We ran PBEsol calculations in SIESTA for 14 crystals of space group Cm that contain carbon and report their volume per atom, density and formation energy in the following table. The column with the mean atomic mass needs no calculation, since the formula fixes it.

```
crystal     volume per atom (Å³)  density (g/cm³)  formation energy (eV/atom)  mean atomic mass (u)
Ge3Sn5C2                   23.24             5.97                        0.55                 83.55
GeSn2C                     22.00             6.08                        0.58                 80.52
GePb4C3                    20.29             9.59                        0.82                117.18
Si3Ge3SnC                  19.57             4.59                        0.17                 54.11
Si3Ge7C2                   18.28             4.67                        0.39                 51.39
Ti7TaSiC3                  14.41             5.57                       −0.47                 48.34
Si5Ge2C3                   13.91             3.84                        0.17                 32.17
Ta4Nb4P3C5                 13.06             9.92                       −0.36                 78.03
ZrHf5C5N                   12.23            11.96                       −1.27                 88.14
HfNb5C5                    12.22             8.69                       −0.78                 63.92
Si7GeC6                    11.98             3.38                        0.45                 24.38
Hf3Nb4C3N4                 11.23            10.55                       −1.38                 71.37
Ta3Si3C5                   10.51             9.87                        0.02                 62.47
Ti3Ta2CN4                  10.24             9.30                       −1.41                 57.35
```

The density and the mean atomic mass broadly follow each other in this table: where one is higher, the other is mostly higher. Against the tendency, the mean atomic mass of Ta3Si3C5 is lower than that of Ge3Sn5C2 (62.47 u against 83.55 u), even though Ta3Si3C5 has the higher density (9.87 g/cm³ against 5.97 g/cm³). Although the atoms of Ge3Sn5C2 are heavier than those of Ta3Si3C5, each one occupies 23.24 Å³ compared with 10.51 Å³. Since density is mean atomic mass over volume per atom, this larger volume is what makes Ge3Sn5C2 the less dense crystal.

Not every crystal here is known to be makeable. Calculations of this kind cannot show that, and some of these crystals exist only on paper.